## Point defects in crystals that contain nickel: outward shift of the neighbours, density of states near the Fermi level and maximum shift of a host atom

Using the unnamed code with r2SCAN, the outward shift of the neighbours, density of states near the Fermi level and maximum shift of a host atom were calculated for 6 point defects in crystals that contain nickel. The table shows the results.

\begin{tabular}{lrrrrr}
\hline
crystal & crystal structure & defect & mean outward shift of neighbours (Å) & DOS within 0.4 eV of the Fermi level (states/eV per atom) & max. shift of a host atom (Å) \\
\hline
NiSbSe & P2\_13 & Se-on-Ni antisite, cell of 24 atoms & 0.25 & 0.434 & 0.26 \\
ZrNi3 & P6\_3/mmc & Zr-on-Ni antisite, cell of 24 atoms & 0.08 & 0.504 & 0.18 \\
Ni7PdSi4Ge4 & Pm & Ge vacancy (next to 6 Ni and 2 Si), cell of 31 atoms & 0.01 & 0.290 & 0.13 \\
Ni3PtSi4 & Pm & Pt-on-Ni antisite (site 2 of 3), cell of 32 atoms & 0.07 & 0.265 & 0.11 \\
AlNi & CsCl type & Ni vacancy, cell of 31 atoms & -0.04 & 0.417 & 0.04 \\
Co3NiSi8 & Cmmm & Co vacancy (site 1 of 2), cell of 23 atoms & -0.02 & 0.242 & 0.04 \\
\hline
\end{tabular}

Of all the crystals listed, the Zr-on-Ni antisite in ZrNi3 has the highest density of states near the Fermi level (0.504 states/eV per atom) and the Co vacancy in Co3NiSi8 the lowest (0.242 states/eV per atom). On the whole, the density of states near the Fermi level is higher where the maximum shift of a host atom is larger. The Pt-on-Ni antisite in Ni3PtSi4 goes against this tendency. Its maximum shift of a host atom is larger than that of the Ni vacancy in AlNi (0.11 Å against 0.04 Å), yet its density of states near the Fermi level, 0.265 states/eV per atom, is lower than the 0.417 states/eV per atom of the Ni vacancy in AlNi. For the 3 crystals that contain silicon, the density of states near the Fermi level averages 0.266 states/eV per atom. The other crystals average 0.452 states/eV per atom.